## Lutetium-doped crystals: substitution energy, change in volume per atom and distance to the site's neighbours

We calculate the substitution energy, change in volume per atom and distance to the site's neighbours of 7 lutetium-doped crystals with PBEsol, using VASP 6.6.1, and collect the results in the table below.

```
crystal     crystal structure                      defect  substitution energy (eV)  change in volume (%)  mean distance to neighbours (Å)
Sc2Si2O7                 C2/m  Lu-doped, cell of 33 atoms                      -0.1                  1.29                           2.2253
La2YAlO6                  R-3  Lu-doped, cell of 40 atoms                      -0.1                 -0.54                           2.1769
Al2O3                    R-3c  Lu-doped, cell of 40 atoms                       0.5                  3.41                           2.1474
SrO                 rock salt  Lu-doped, cell of 32 atoms                       0.0                 -2.18                           2.3226
CaMgZn4As4               P2/m  Lu-doped, cell of 40 atoms                       0.5                 -0.58                           2.8724
TiN                 rock salt  Lu-doped, cell of 32 atoms                       0.8                  2.32                           2.1950
In2O3                    R-3c  Lu-doped, cell of 30 atoms                      -4.7                  0.58                           2.2256
```

Crystals with a larger distance to the site's neighbours tend to have a smaller change in volume per atom, although the trend is not strict. The tendency does not hold for Lu-doped Sc2Si2O7 and Lu-doped La2YAlO6. With a distance to the site's neighbours of 2.2253 Å, Lu-doped Sc2Si2O7 exceeds Lu-doped La2YAlO6 (2.1769 Å) in this respect, but its change in volume per atom of 1.29 % is larger than that of Lu-doped La2YAlO6, which is -0.54 %. Lu-doped CaMgZn4As4 has the largest distance to the site's neighbours in the table (2.8724 Å), and Lu-doped Al2O3 has the smallest distance to the site's neighbours (2.1474 Å).